Using SIESTA 5.4.2 at the revPBE level, we have calculated the electron affinity, ionisation energy and minimum direct gap of 13 films with (11-20) faces. The results are collected in the table below. Prior to these calculations, all structures were relaxed using PBEsol.

\begin{tabular}{lrrrrr}
\hline
crystal & crystal structure & film & electron affinity (eV) & ionisation energy (eV) & minimum direct gap (eV) \\
\hline
ZnHgTeSe(11-20) & R3m & 8.6 Å & 3.9 & 5.26 & 1.320 \\
InCuO2(11-20) & R-3m & 8.3 Å & 3.9 & 4.24 & 0.344 \\
VAlC2(11-20) & P6\_3mc & 4.9 Å & 3.8 & 4.19 & 0.512 \\
B2PN(11-20) & P3m1 & 8.6 Å & 3.7 & 4.53 & 0.979 \\
GaAlN2(11-20) & P3m1 & 4.7 Å & 3.5 & 5.26 & 1.725 \\
VGaC2(11-20) & P6\_3mc & 8.2 Å & 3.5 & 4.05 & 0.570 \\
Si5Sn(11-20) & P3m1 & 7.9 Å, H-capped & 3.4 & 4.62 & 1.254 \\
Cd3TeSeS(11-20) & P3m1 & 4.3 Å & 3.2 & 5.58 & 2.382 \\
ZrZnO3(11-20) & R3c & 10.6 Å & 3.0 & 6.36 & 3.430 \\
Tl3AsSe3(11-20) & R3m & 4.9 Å & 2.4 & 4.27 & 1.823 \\
ZrSiC2(11-20) & P6\_3mc & 8.2 Å & 2.4 & 3.29 & 1.017 \\
ScZnAlO4(11-20) & R3m & 8.0 Å & 2.2 & 5.61 & 3.458 \\
ScAlN2(11-20) & P3m1 & 6.7 Å & 1.6 & 4.03 & 2.452 \\
\hline
\end{tabular}

On the whole, the data show an inverse tendency, with a smaller minimum direct gap mostly found alongside a larger electron affinity. Comparing ZnHgTeSe(11-20) with VGaC2(11-20) illustrates a departure from the trend. With an electron affinity of 3.9 eV against 3.5 eV, ZnHgTeSe(11-20) might be expected to follow the pattern, yet its minimum direct gap of 1.320 eV is larger than the 0.570 eV found for VGaC2(11-20).